### Crystals of space group I4/mmm: shear modulus and Poisson's ratio

The values in the table are not measured but calculated: shear modulus and Poisson's ratio for 12 crystals of space group I4/mmm, obtained with PBEsol in the unnamed plane-wave code.

```
crystal	shear modulus (GPa)	Poisson's ratio
Sc2FeGe2Sn4	31	0.3331
AgPdSn	33	0.3735
ThFe2Si2	93	0.2664
YIn4N5	104	0.2484
CuPt8	86	0.3595
Ba2CaNb4PbO12	72	0.3324
Ba2Fe2H2Se2O	32	0.2688
W3Si4	189	0.1933
Zr4CN3	171	0.2304
Al2NiPt5	106	0.3098
Co2NiPt5	119	0.3008
Y3InN4	111	0.2297
```

If we order the crystals by shear modulus, the Poisson's ratio mostly falls along the list. A case that runs against it is CuPt8, whose shear modulus of 86 GPa exceeds the 32 GPa of Ba2Fe2H2Se2O, while its Poisson's ratio of 0.3595 is higher than the value for Ba2Fe2H2Se2O, 0.2688.